# Calculated phonon-limited resistivity at 300 K, volume per atom and basal-plane Drude plasma energy of crystals of space group P-3m1

The table below lists the phonon-limited resistivity at 300 K, volume per atom and basal-plane Drude plasma energy of 9 crystals of space group P-3m1. All values were calculated with r2SCAN in the unnamed plane-wave code.

| crystal | resistivity from phonons at 300 K (μΩ cm) | volume per atom (Å³) | basal-plane Drude plasma energy (eV) |
|---|---|---|---|
| PdPtTe4 | 27.59 | 25.47 | 4.5 |
| In3Pt2 | 9.22 | 20.11 | 5.9 |
| In3Ir2 | 17.59 | 19.43 | 5.9 |
| TiAl | 41.16 | 16.66 | 5.2 |
| TaW2 | 4.35 | 16.45 | 7.1 |
| ZrNb2C3 | 29.11 | 11.80 | 5.5 |
| HfNb2C3 | 28.57 | 11.63 | 5.5 |
| TiNb2C3 | 22.85 | 10.90 | 6.1 |
| VMoC2 | 45.65 | 9.90 | 5.0 |

As a rule, where the basal-plane Drude plasma energy is higher, the phonon-limited resistivity at 300 K is lower. The tendency does not hold for TiAl compared with PdPtTe4. With 5.2 eV its basal-plane Drude plasma energy is higher than the 4.5 eV of PdPtTe4, while its phonon-limited resistivity at 300 K of 41.16 μΩ cm is higher than 27.59 μΩ cm. The basal-plane Drude plasma energy spans from 4.5 eV for PdPtTe4 to 7.1 eV for TaW2.